Crystals of space group P-6m2 and their density of states near the Fermi level and maximum atomic spin moment

The table lists the density of states near the Fermi level and maximum atomic spin moment of 10 crystals of space group P-6m2, calculated with LDA in CP2K. The calculations were performed on structures relaxed beforehand with PBE.

```
crystal	DOS within 0.2 eV of the Fermi level (states/eV per atom)	max. spin moment of an atom (μB)
Co4GeBi	1.21	0.000
Cr3Fe3Pb2	2.00	0.000
AlCo4Ge	1.53	0.000
V3Fe3Sn2	0.80	2.216
Cr2AsP	0.67	2.479
Fe2TeSe	1.06	2.492
Fe3Mo3Sn2	0.51	2.574
Cr2SbP	0.79	2.605
Cr2BiP	0.51	3.181
Mn2BiSb	0.52	3.818
```

For Cr2AsP 2.479 μB, Cr2SbP 2.605 μB, Cr2BiP 3.181 μB, where only one element changes down a group, each step brings a rise in the maximum atomic spin moment. A larger maximum atomic spin moment is, for most entries, accompanied by a lower density of states near the Fermi level. One exception concerns Mn2BiSb and Fe3Mo3Sn2. The maximum atomic spin moment is larger for Mn2BiSb (3.818 μB) than for Fe3Mo3Sn2 (2.574 μB), whereas the density of states near the Fermi level is higher for Mn2BiSb (0.52 states/eV per atom) than for Fe3Mo3Sn2 (0.51 states/eV per atom).